Crystals that contain strontium: bulk modulus, longitudinal speed of sound, volume per atom and Young's modulus

This table covers 11 crystals that contain strontium. Its columns give the bulk modulus, longitudinal speed of sound, volume per atom and Young's modulus, computed with rigid-ion Morse using LAMMPS 22 Jul 2025.

```
crystal        structure  bulk modulus (GPa)  longitudinal speed of sound (km/s)  volume per atom (Å³)  Young's modulus (GPa)
Ba3SrZr4O12        Im-3m                 180                               7.282                14.680                 258.19
SrZnSi2O6           C2/c                 110                               6.546                11.713                 145.27
SrCaZr2O6         P4/mmm                 184                               8.148                14.205                 251.00
BaSr5O6            P-62m                  69                               4.707                17.770                  90.22
Ba4SrO5             I4/m                  60                               4.127                20.043                  79.22
BaSrZrTiO6        P4/nmm                 171                               7.142                13.425                 228.63
Ba2SrCaSn4O12     I4/mmm                 155                               6.136                13.618                 177.38
SrZrO3              Pnma                 157                               7.161                14.027                 223.90
Sr2CaO3            P-3m1                  88                               5.742                15.783                 121.90
SrO             P6_3/mmc                  57                               4.276                20.986                  37.81
Sr6ZrO8            Fm-3m                  71                               5.176                17.715                 101.80
```

Ba3SrZr4O12 has the highest Young's modulus here, 258.19 GPa. SrO has the lowest, 37.81 GPa. Now compare the Young's modulus with the bulk modulus. Crystals whose Young's modulus is higher mostly have a higher bulk modulus too. This is a tendency, not a strict rule. Not every pair follows this. For Ba3SrZr4O12, the Young's modulus is 258.19 GPa, above the 251.00 GPa of SrCaZr2O6. But the bulk modulus of Ba3SrZr4O12 is 180 GPa, which is lower than the 184 GPa of SrCaZr2O6. 5 of the crystals contain zirconium. Their average Young's modulus comes to 212.70 GPa. The other crystals average 108.63 GPa.